## Point defects in crystals that contain germanium: distance to the site's neighbours and change in volume per atom

Unnamed-code calculations at the PBE level provide the distance to the site's neighbours and change in volume per atom listed here for 19 point defects in crystals that contain germanium.

| crystal | crystal structure | defect | mean distance to neighbours (Å) | change in volume (%) |
|---|---|---|---|---|
| Ge2BiSb3Te8 | P1 | Li-doped, cell of 28 atoms | 3.0229 | 0.88 |
| SiGe3Sn2 | P3m1 | Sb-doped, cell of 36 atoms | 2.8317 | 0.36 |
| Cu2GeSe3 | Imm2 | Bi-doped, cell of 30 atoms | 2.8146 | 2.38 |
| SiGe2Pb | R3m | Sb-doped, cell of 28 atoms | 2.8088 | 2.45 |
| Zn2SiGeAs4 | I-4 | Bi-doped, cell of 32 atoms | 2.7755 | 2.81 |
| Si5Ge3Sn6 | Cm | Mg-doped, cell of 28 atoms | 2.7656 | -1.26 |
| Co3PtSi3Ge | R3 | 16.7% Ga | 2.7477 | 6.66 |
| Ru2SiGe | P2_1 | Mn-doped, cell of 32 atoms | 2.7302 | -0.51 |
| WSiGe | Pmmn | Re-doped, cell of 24 atoms | 2.6970 | -0.29 |
| GeSn | wurtzite | 5.56% P | 2.6705 | -0.06 |
| Si2Ge5Sn | P3m1 | Tl-doped, cell of 32 atoms | 2.6431 | 0.00 |
| Si2Ge2Sn | R3m | P-doped, cell of 30 atoms | 2.5587 | 0.26 |
| Si4GeSn | P3m1 | As-doped, cell of 24 atoms | 2.5163 | 1.03 |
| NiGe | Pnma | Al-doped, cell of 32 atoms | 2.4662 | -0.29 |
| LaIrGe3 | I4mm | As-doped, cell of 25 atoms | 2.4186 | 0.26 |
| Si2GeSnC2 | P3m1 | 16.7% Bi | 2.4050 | 1.54 |
| ZnCdGeSnO6 | R3 | Sb-doped, cell of 40 atoms | 2.0528 | 0.70 |
| Si5GeN8 | Pm | C-doped, cell of 42 atoms | 1.8339 | 0.88 |
| Si2GeO6 | C2 | 4.17% N | 1.7797 | 0.58 |

Across the table, knowing the change in volume per atom of a crystal says little about its distance to the site's neighbours.